This table gives 12 point defects in crystals that contain tungsten and their maximum gap near the Fermi level and maximum shift of a host atom. All values come from PBE+D3(BJ) calculations run in VASP 6.6.1.

```
crystal	crystal structure	defect	max. gap near the Fermi level (eV)	max. shift of a host atom (Å)
WMoSe4	P-6m2	W-on-Mo antisite, cell of 24 atoms	0.80	0.005
W3MoSe2S6	P3m1	Mo-on-W antisite (site 1 of 3), cell of 36 atoms	0.72	0.005
WMo3Se8	P-6m2	W-on-Mo antisite (site 1 of 2), cell of 36 atoms	0.78	0.005
W2Se3S	P-6m2	Se-on-S antisite, cell of 36 atoms	0.63	0.048
W4SeS7	Cm	S vacancy (site 3 of 7), cell of 23 atoms	0.37	0.051
W2Mo2SeS7	Pm	S-on-Mo antisite (next to 6 S), cell of 24 atoms	0.34	0.057
WMoSeS3	P3m1	Se vacancy (next to 3 W), cell of 35 atoms	0.59	0.069
W3MoSe4S4	P3m1	Se vacancy (site 2 of 4), cell of 35 atoms	0.29	0.069
W3MoSe8	Pmm2	Se vacancy (site 1 of 4), cell of 23 atoms	0.55	0.098
WMo3Te2Se3S3	Pm	Te vacancy (next to 1 Mo and 2 W), cell of 23 atoms	0.46	0.116
W4Se7S	P3m1	S interstitial, cell of 37 atoms	0.45	1.459
W2Mo2TeSe7	P3m1	Te interstitial, cell of 37 atoms	0.22	1.845
```

The W-on-Mo antisite in WMoSe4 has the largest maximum gap near the Fermi level in the table (0.80 eV). The smallest belongs to the Te interstitial in W2Mo2TeSe7 (0.22 eV). Most crystals with a larger maximum gap near the Fermi level show a smaller maximum shift of a host atom. The tendency does not hold for the Se vacancy in W3MoSe8 and the S vacancy in W4SeS7. The maximum gap near the Fermi level of the Se vacancy in W3MoSe8 is larger: 0.55 eV against 0.37 eV. But its maximum shift of a host atom is larger: 0.098 Å against 0.051 Å.